Crystals of space group P-6m2 compared by elastic constant C33 and Young's modulus

Below, elastic constant C33 and Young's modulus for 12 crystals of space group P-6m2. All of it was calculated in UPET at the PET-OMAD-S level.

| crystal | C33 (GPa) | Young's modulus (GPa) |
|---|---|---|
| ZrTiN2 | 511 | 351.55 |
| ZrHfTiN3 | 497 | 357.93 |
| W2SiC | 479 | 400.28 |
| CuRu3 | 431 | 329.54 |
| TiNbAlC | 272 | 254.54 |
| In2SbP3 | 166 | 68.63 |
| InCuAu2 | 159 | 60.66 |
| Au2SnBi | 136 | 55.09 |
| CaMg14Ta | 82 | 51.17 |
| Ba2Ag2CS | 68 | 49.94 |
| BaAlGa | 49 | 54.90 |
| KSr2AsI2 | 44 | 31.14 |

Looking at Young's modulus, the range runs from 31.14 GPa for KSr2AsI2 up to 400.28 GPa for W2SiC. On the whole, the crystals with a higher Young's modulus are also the ones with a higher elastic constant C33. The trend fails for W2SiC and ZrTiN2. W2SiC leads in Young's modulus, 400.28 GPa to 351.55 GPa, and yet its elastic constant C33 of 479 GPa is lower than the 511 GPa of ZrTiN2.